Computed longitudinal speed of sound and shear modulus for a set of crystals that contain zirconium

For 10 crystals that contain zirconium, the longitudinal speed of sound and shear modulus are given in the following table. The values were obtained from calculations with rigid-ion Morse in LAMMPS.

```
crystal      structure  longitudinal speed of sound (km/s)  shear modulus (GPa)
Ba3SrZr2O8        Amm2                                 5.7                 55.2
BaSrZrTiO6      P4/nmm                                 7.1                 89.5
SrZrO3            Pnma                                 7.2                 88.7
ZrGeO4            P2/c                                 7.4                 59.5
BaCaZr2O6         Pmm2                                 7.5                 93.4
Sr4ZrTi3O12      Im-3m                                 7.7                 96.4
ZrGeO4          P4/nbm                                 8.0                 94.5
ZrGeO4          Pmn2_1                                 8.7                120.7
Zr3GeO8           Cmmm                                 8.9                126.6
ZrSi2GeO8          P-1                                 9.7                138.1
```

The highest shear modulus in the table is found for ZrSi2GeO8 (138.1 GPa), and the lowest shear modulus for Ba3SrZr2O8 (55.2 GPa). It can be seen that shear modulus and longitudinal speed of sound mostly rise together: the crystals with a higher shear modulus usually have a higher longitudinal speed of sound. The trend does not hold everywhere. Compared with ZrGeO4 (P2/c), BaSrZrTiO6 has a higher shear modulus (89.5 GPa against 59.5 GPa), but its longitudinal speed of sound is lower (7.1 km/s against 7.4 km/s). For the 3 crystals that contain barium, the shear modulus averages 79.4 GPa. The remaining crystals average 103.5 GPa.